**Computed volume per atom and Debye temperature, crystals of space group P-1**

This table collects volume per atom and Debye temperature for 20 crystals of space group P-1, all obtained from PET-OMat-S calculations in UPET 0.3.1.

```
crystal         volume per atom (Å³)  elastic Debye temperature (K)
Y4Ti2MnCuO12                  11.804                            508
PdBiSb                        24.913                            145
TiTa8NbMo2                    17.737                            235
Ir2WMoO8                      11.518                            445
Si5Pb                         23.216                            360
Ta2NbVSe8                     22.225                            304
WMoO6                         14.031                            352
Zn2NiCuS8                     16.813                            369
Hf2TiVO8                      11.588                            559
Sc6Al3GaIn2N12                10.903                            699
Na4Ag5P3                      32.890                            170
Li2CuMo2O8                    11.173                            447
Pb10TeSeS8                    28.146                            198
CaV4CuO12                     14.141                            378
Ta2NiO6                       12.917                            353
HfTi2VO8                      11.108                            644
PdPt3Si4                      15.263                            325
LiMn2CuO4                     12.088                            425
TaW12Mo                       16.263                            353
ZrHfTi2Si4                    16.277                            504
```

The Debye temperature is highest for Sc6Al3GaIn2N12, at 699 K, and lowest for PdBiSb, at 145 K. Sorting by volume per atom shows a tendency: a larger volume per atom is usually paired with a lower Debye temperature.

ZrHfTi2Si4 departs from the tendency relative to Ta2NiO6: a larger volume per atom (16.277 Å³ against 12.917 Å³) with a higher Debye temperature (504 K against 353 K). For the 3 crystals that contain hafnium, the mean Debye temperature is 569 K, compared with 357 K for the others.